For 9 films that contain aluminium, this entry gives band gap and ionisation energy as obtained from PBE+D3(BJ) calculations in CP2K. All structures were first relaxed with LDA.

| crystal | crystal structure | film | band gap (eV) | ionisation energy (eV) |
|---|---|---|---|---|
| AlN(110) | zinc blende | 13.8 Å | 2.74 | 5.51 |
| Al3GaSbAs3(010) | Cm | 8.1 Å | 0.94 | 5.14 |
| Al4C3(11-20) | R-3m | 5.0 Å | 0.20 | 4.50 |
| La2AlGaO6(11-20) | R-3 | 8.1 Å | 3.34 | 6.20 |
| Al3GaO6(0001) | – | 9 Å, Ga at the surface | 4.03 | 6.23 |
| Al3InO6(0001) | – | 9 Å, In at the surface | 1.99 | 4.32 |
| LuAl3O6(0001) | – | 9 Å, Lu at the surface | 1.21 | 1.80 |
| GaAlAs2(010) | Cm | 7.9 Å | 1.61 | 5.22 |
| Al2O3(0001) | – | 9 Å, Al at the surface | 4.95 | 6.35 |

In most cases, a crystal whose ionisation energy is higher also has a larger band gap. Compared with Al3InO6(0001), Al3GaSbAs3(010) has a higher ionisation energy, 5.14 eV against 4.32 eV. Even so, its band gap of 0.94 eV is smaller than that of Al3InO6(0001), 1.99 eV.